The density of states near the Fermi level and volume per atom shown here for 13 crystals that contain carbon come from PBE calculations run in GPAW.

```json
[
  {"crystal": "AlGaW4C2", "structure": "P-6m2", "DOS within 0.2 eV of the Fermi level (states/eV per atom)": 0.58, "volume per atom (Å³)": 13.428},
  {"crystal": "NbSi3Ge3C", "structure": "R3m", "DOS within 0.2 eV of the Fermi level (states/eV per atom)": 0.50, "volume per atom (Å³)": 18.723},
  {"crystal": "MgSc2C2", "structure": "P-3m1", "DOS within 0.2 eV of the Fermi level (states/eV per atom)": 0.06, "volume per atom (Å³)": 13.455},
  {"crystal": "LaPt2B2C", "structure": "I4/mmm", "DOS within 0.2 eV of the Fermi level (states/eV per atom)": 0.38, "volume per atom (Å³)": 13.659},
  {"crystal": "HfTiSiC", "structure": "Pmc2_1", "DOS within 0.2 eV of the Fermi level (states/eV per atom)": 0.32, "volume per atom (Å³)": 13.314},
  {"crystal": "ZrW2C3", "structure": "P-3m1", "DOS within 0.2 eV of the Fermi level (states/eV per atom)": 0.46, "volume per atom (Å³)": 11.159},
  {"crystal": "Nb2C", "structure": "P-3m1", "DOS within 0.2 eV of the Fermi level (states/eV per atom)": 0.46, "volume per atom (Å³)": 14.098},
  {"crystal": "ZrTaC2", "structure": "R-3m", "DOS within 0.2 eV of the Fermi level (states/eV per atom)": 0.29, "volume per atom (Å³)": 12.014},
  {"crystal": "Cr4AlGaC2", "structure": "P-6m2", "DOS within 0.2 eV of the Fermi level (states/eV per atom)": 0.85, "volume per atom (Å³)": 11.139},
  {"crystal": "HfTaC2", "structure": "R3m", "DOS within 0.2 eV of the Fermi level (states/eV per atom)": 0.35, "volume per atom (Å³)": 15.066},
  {"crystal": "MgAu2C2", "structure": "P-3m1", "DOS within 0.2 eV of the Fermi level (states/eV per atom)": 0.55, "volume per atom (Å³)": 14.513},
  {"crystal": "Ag6TeC", "structure": "P-6m2", "DOS within 0.2 eV of the Fermi level (states/eV per atom)": 0.27, "volume per atom (Å³)": 19.681},
  {"crystal": "TiTa3NbC5", "structure": "Imm2", "DOS within 0.2 eV of the Fermi level (states/eV per atom)": 0.31, "volume per atom (Å³)": 11.039}
]
```

There is no clear connection between the density of states near the Fermi level and the volume per atom for these crystals. Ag6TeC comes out on top for volume per atom with 19.681 Å³, while TiTa3NbC5 sits at the bottom with 11.039 Å³. Volumes from PBE tend to be a little larger than measured ones, which makes the densities slightly too low.